We calculated the band gaps of 14 crystals of space group P-4m2. The method was HSE06@PBE, and the program was GPAW. The results are in the table. The geometries came from an earlier relaxation with PBE. The mean atomic mass came from the formula alone, not from the calculations.

| crystal | band gap (eV) | mean atomic mass (u) |
|---|---|---|
| Nb2AsPO10 | 5.244 | 32 |
| AlBN2 | 4.435 | 16 |
| LuNbO4 | 3.947 | 55 |
| Ba2Zr2N3F3 | 3.195 | 56 |
| Mg3CdO4 | 3.088 | 31 |
| HfSn3O8 | 2.512 | 55 |
| Zr2HfMoO8 | 2.456 | 49 |
| Ba2Hf2H3N3 | 2.447 | 68 |
| CdZnS2 | 2.347 | 60 |
| GeC3 | 2.256 | 27 |
| NbBiO4 | 2.071 | 61 |
| Zn3CdTe2S2 | 1.583 | 78 |
| Cs2Cd2I3Cl3 | 1.070 | 98 |
| Al2BiSb | 0.927 | 96 |

- Of all the crystals, Nb2AsPO10 reached the largest band gap: 5.244 eV. Al2BiSb had the smallest band gap: 0.927 eV.
- Band gap and mean atomic mass tended to move in opposite directions. A larger band gap usually came with a lower mean atomic mass.
- The tendency failed for Ba2Zr2N3F3 and GeC3. Ba2Zr2N3F3 had a larger band gap (3.195 eV against 2.256 eV). But its mean atomic mass of 56 u was higher than the 27 u of GeC3.
- The 3 crystals that contain niobium had a mean band gap of 3.754 eV. The others averaged 2.392 eV.